Computed maximum shift of a host atom and defect formation energy: point defects in crystals that contain tellurium

Each row of the table below is one of 11 point defects in crystals that contain tellurium. The columns give the maximum shift of a host atom and defect formation energy, which we calculated with MACE-MPA-0 in MACE.

```
crystal	crystal structure	defect	max. shift of a host atom (Å)	defect formation energy (eV)
SnPbTe2	C2/m	Sn-on-Pb antisite, cell of 32 atoms	0.05	0.25
SnTe2	Fd-3m	Cu interstitial, cell of 25 atoms	0.10	-0.28
BiSbTe3	–	Te-on-Bi antisite, sheet, cell of 20 atoms	0.10	1.11
Cd2Hg2Te3Se	R3m	Te-on-Hg antisite (next to 3 Se and 1 Te), cell of 32 atoms	0.16	1.10
ZnHgTeSe	P3m1	Hg interstitial, cell of 37 atoms	0.21	1.49
PdTe	NiAs type	Pd interstitial, cell of 33 atoms	0.21	0.23
WTeSe	–	W-on-Se antisite, sheet, cell of 36 atoms	0.27	4.29
PtSnTe4	P2/m	Te vacancy (next to 1 Pt and 2 Sn), cell of 23 atoms	0.33	0.77
Zn4TeSe3	P-43m	Zn-on-Se antisite, cell of 32 atoms	0.44	3.12
PbBi2Te4	–	Bi vacancy, sheet, cell of 27 atoms	0.94	1.72
ZnTe	I-4m2	Te vacancy, +1.5% biaxial strain in the (001) plane, cell of 31 atoms	1.02	2.07
```

- The maximum shift of a host atom and the defect formation energy tended to move together. Crystals whose maximum shift of a host atom was larger mostly had a defect formation energy that was higher.
- The trend did not hold for every pair. The Pd interstitial in PdTe had the larger maximum shift of a host atom (0.21 Å against 0.10 Å), yet its defect formation energy (0.23 eV) was lower than that of the Te-on-Bi antisite in BiSbTe3 (1.11 eV).
- It was also useful to average by group. For the 4 crystals that contain selenium, the mean defect formation energy came to 2.50 eV, compared with 0.84 eV for the remaining crystals.

Each defect was neutral, and each defect energy was taken relative to the pure elements with which atoms were exchanged.